## Calculated band gap and electron affinity of films that contain germanium

Calculations with PBE0@PBE, carried out in GPAW, provided the band gap and electron affinity of the 11 films that contain germanium given in the table. The geometries were not relaxed in these calculations but had been optimized earlier with PBEsol.

| crystal | crystal structure | film | band gap (eV) | electron affinity (eV) |
|---|---|---|---|---|
| GeTe(11-20) | – | 10 Å, Ge at the surface | 1.462 | 3.74 |
| SiGe(100) | C2/m | 12.8 Å, H-capped | 2.123 | 3.09 |
| Si3Ge(11-20) | R3m | 7.8 Å, H-capped | 2.474 | 2.90 |
| GeSnO4(100) | Cmmm | 12.9 Å | 3.069 | 6.66 |
| Si3Ge2(001) | C2/m | 5.3 Å, H-capped | 3.638 | 2.40 |
| In2Ge2O7(110) | C2/m | 10.5 Å | 4.128 | 5.07 |
| MgGeN2(010) | Pna2_1 | 10.0 Å | 4.146 | 2.62 |
| Al4GeO8(001) | C2/m | 22.7 Å | 4.680 | 3.68 |
| SiGeN2O(100) | P2_1 | 9.6 Å | 5.057 | 3.08 |
| SiGeO4(100) | P-42_1m | 4.3 Å | 5.795 | 4.62 |
| Al2Ge2O7(001) | C2/c | 9.1 Å | 6.136 | 3.61 |

No clear relation between the band gap and the electron affinity is apparent in this table. A mean electron affinity of 4.45 eV is obtained for the 6 crystals that contain oxygen, compared with 2.95 eV for the rest. Although the band gaps of In2Ge2O7(110) and MgGeN2(010) are almost equal, at 4.128 eV and 4.146 eV, their electron affinities are clearly different, at 5.07 eV and 2.62 eV. The electron affinity ranges from 2.40 eV for Si3Ge2(001) to 6.66 eV for GeSnO4(100).